For 12 crystals of space group R-3m that contain arsenic, we calculated lattice parameter a and density with PBE, using Quantum ESPRESSO. The results are given in the following table. Note on the table: the mean atomic mass follows from the formula and is not an output of the calculations.

| crystal | a (Å) | mean atomic mass (u) | density (g/cm³) |
|---|---|---|---|
| Hf2InFe4As | 4.3357 | 96 | 11.19 |
| Ti2InFe4As | 4.1853 | 64 | 8.16 |
| Cd2AsI | 4.2359 | 107 | 6.35 |
| Cd2AsBr | 4.1817 | 95 | 6.07 |
| LaY4As5 | 4.1722 | 87 | 5.62 |
| As | 3.8176 | 75 | 5.50 |
| ScAlAs2 | 3.8061 | 55 | 4.67 |
| LiAsO2 | 3.1519 | 28 | 4.33 |
| KAsO2 | 3.3247 | 37 | 4.12 |
| Al2AsP | 3.6376 | 40 | 3.79 |
| Al6As2C3 | 3.5504 | 32 | 3.43 |
| Ca2AsF | 4.1836 | 44 | 3.19 |

At the upper end of the density column stands Hf2InFe4As with 11.19 g/cm³. At the lower end stands Ca2AsF with 3.19 g/cm³. The density and the mean atomic mass tend to rise together: a higher density usually comes with a higher mean atomic mass. An exception is found in LiAsO2 and Ca2AsF. The density is 4.33 g/cm³ for LiAsO2 and 3.19 g/cm³ for Ca2AsF, so LiAsO2 has the higher density, while its mean atomic mass, 28 u, is lower than that of Ca2AsF, 44 u. Ca2AsF has the heavier atoms, yet it is less dense than LiAsO2. The explanation is the volume per atom: 22.623 Å³ for Ca2AsF and 10.906 Å³ for LiAsO2. Dividing mass by volume, the larger volume of Ca2AsF gives it the lower density. Crystals that contain aluminium, of which there are 3, show a mean density of 3.96 g/cm³, while the other crystals average 6.06 g/cm³.